Listed below are the elastic constant C13 and bulk modulus of 11 crystals of three elements. All values were obtained from calculations with PET-OMat-S in UPET 0.3.1.

```
crystal   structure  C13 (GPa)  bulk modulus (GPa)
Ti2VN3       I4/mmm      120.2              259.97
CoRhRu2       P-6m2      150.6              251.86
TiTaCu2      P4/mmm      147.5              156.49
MnFe3Pd4     I4/mmm      131.7              149.03
TiGa5Fe2     I4/mmm       80.6              105.25
Fe2NiPt      I4/mmm       18.7               81.29
AlGa5As6         R3       23.6               59.85
Ga4InAs5        R3m       28.0               55.76
V3Al3P8          R3       49.3               55.57
LiAlS2         P3m1       18.0               41.09
K3Cd2Cl7     I4/mmm       14.5               23.09
```

For most entries, a higher elastic constant C13 is accompanied by a higher bulk modulus. V3Al3P8 and Fe2NiPt run against this tendency. Although V3Al3P8 has the higher elastic constant C13 (49.3 GPa, compared with 18.7 GPa for Fe2NiPt), its bulk modulus of 55.57 GPa is lower than the 81.29 GPa of Fe2NiPt.